### Calculated formation energy and Fermi velocity of crystals that contain copper

This section reports the formation energy and Fermi velocity of 14 crystals that contain copper. The values were calculated with VASP, using BEEF-vdW.

| crystal | structure | formation energy (eV/atom) | mean Fermi velocity (×10⁵ m/s) |
|---|---|---|---|
| TiCu3 | Cu3Au type | 0.1234 | 2.44 |
| VCu2 | Immm | 0.1569 | 2.53 |
| Cu2W | P6/mmm | 0.4207 | 2.71 |
| TaCuRu2 | Heusler | -0.1046 | 2.79 |
| Cu2Mo | P6/mmm | 0.2800 | 2.86 |
| Cu2Rh | CdI2 type | 0.0321 | 3.52 |
| TiCu2 | P6/mmm | -0.0799 | 3.72 |
| CuPtMo2 | Pmm2 | -0.0302 | 3.77 |
| Cu2Ir | CdI2 type | 0.0609 | 4.00 |
| TaCu2 | P6/mmm | 0.0802 | 4.95 |
| CuPd2Ge | Heusler | -0.2938 | 6.58 |
| AlCuPd2 | Heusler | -0.5963 | 7.42 |
| InCuPd2 | Heusler | -0.3780 | 8.01 |
| CuPd2Sn | Heusler | -0.3859 | 8.76 |

When the crystals are compared in pairs, the one with the higher Fermi velocity usually has the lower formation energy. Compare TaCu2 and TaCuRu2: the Fermi velocity is higher for TaCu2 (4.95 ×10⁵ m/s against 2.79 ×10⁵ m/s), whereas the formation energy of TaCu2 is higher (0.0802 eV/atom against -0.1046 eV/atom). This does not follow the tendency.

The formation energies range from -0.5963 eV/atom for AlCuPd2 to 0.4207 eV/atom for Cu2W. A mean formation energy of -0.4135 eV/atom is obtained for the 4 crystals that contain palladium, compared with 0.0940 eV/atom for the others.